## Outward shift of the neighbours, maximum shift of a host atom and density of states near the Fermi level of silicon vacancies

For 7 silicon vacancies, we calculated the outward shift of the neighbours, maximum shift of a host atom and density of states near the Fermi level with PBEsol as implemented in the unnamed plane-wave code.

```
crystal      crystal structure                                                defect  mean outward shift of neighbours (Å)  max. shift of a host atom (Å)  DOS within 0.4 eV of the Fermi level (states/eV per atom)
Zr2TaCo2Si3             Cmc2_1            Si vacancy (site 3 of 3), cell of 47 atoms                                 -0.02                           0.21                                                       0.70
TiTaSi2                  P-6m2                          Si vacancy, cell of 35 atoms                                 -0.12                           1.43                                                       0.58
HfTi7Si8                    Pm            Si vacancy (site 7 of 8), cell of 31 atoms                                 -0.03                           0.16                                                       0.52
CoSi2                 fluorite                          Si vacancy, cell of 23 atoms                                 -0.01                           0.01                                                       0.44
TiTaSi4                   Amm2            Si vacancy (site 1 of 4), cell of 29 atoms                                 -0.06                           0.27                                                       0.32
Ni3PdSi4                    Pm            Si vacancy (site 2 of 4), cell of 31 atoms                                 -0.02                           0.19                                                       0.29
Ni2Pt2Si3Ge                 Pm  Si vacancy (next to 4 Ni and 1 Pt), cell of 31 atoms                                  0.08                           0.14                                                       0.27
```

A larger maximum shift of a host atom generally goes with a smaller outward shift of the neighbours, although not in every case. A departure from this pattern appears for the Si vacancy in Zr2TaCo2Si3 and the Si vacancy in HfTi7Si8. The maximum shift of a host atom is larger for the Si vacancy in Zr2TaCo2Si3 (0.21 Å) than for the Si vacancy in HfTi7Si8 (0.16 Å), yet the outward shift of the neighbours is larger for the Si vacancy in Zr2TaCo2Si3 (-0.02 Å) than for the Si vacancy in HfTi7Si8 (-0.03 Å). The outward shift of the neighbours is largest for the Si vacancy in Ni2Pt2Si3Ge and smallest for the Si vacancy in TiTaSi2. The 3 crystals that contain titanium have a mean outward shift of the neighbours of -0.07 Å, compared with 0.01 Å for the others.